**Films that contain yttrium: work function and surface energy**

We calculated the work function and surface energy of 10 films that contain yttrium. The method was PBEsol, and the program was GPAW 26.7.0.

| crystal | crystal structure | film | work function (eV) | surface energy (J/m²) |
|---|---|---|---|---|
| YNiSi3(100) | Cmmm | 3.9 Å | 4.406 | 1.70 |
| YAl2Ge2(11-20) | P-3m1 | 4.2 Å | 3.953 | 1.05 |
| YNiBi(110) | half-Heusler | 9.0 Å | 3.557 | 1.29 |
| YTaSi2(010) | Pmc2_1 | 5.3 Å | 3.472 | 1.76 |
| Y2In(11-20) | P6_3/mmc | 5.3 Å | 3.317 | 1.02 |
| Y2MgC2(11-20) | P-6m2 | 3.7 Å | 3.067 | 0.90 |
| YSc(11-20) | WC type | 5.2 Å | 3.010 | 1.18 |
| YB2(11-20) | P6/mmm | 11.5 Å | 2.973 | 2.27 |
| Y2C(10-11) | R-3m | 15.2 Å | 2.736 | 1.27 |
| Y3Ru(010) | Pnma | 9.1 Å | 2.735 | 1.10 |

Of all crystals listed, YNiSi3(100) has the largest work function (4.406 eV). Y3Ru(010) has the smallest work function (2.735 eV). Within this set, the surface energy does not follow the work function in any evident way. YSc(11-20) and YB2(11-20) are almost equal in work function. They are far apart in surface energy: 1.18 J/m² against 2.27 J/m². Their values of work function are 3.010 eV and 2.973 eV.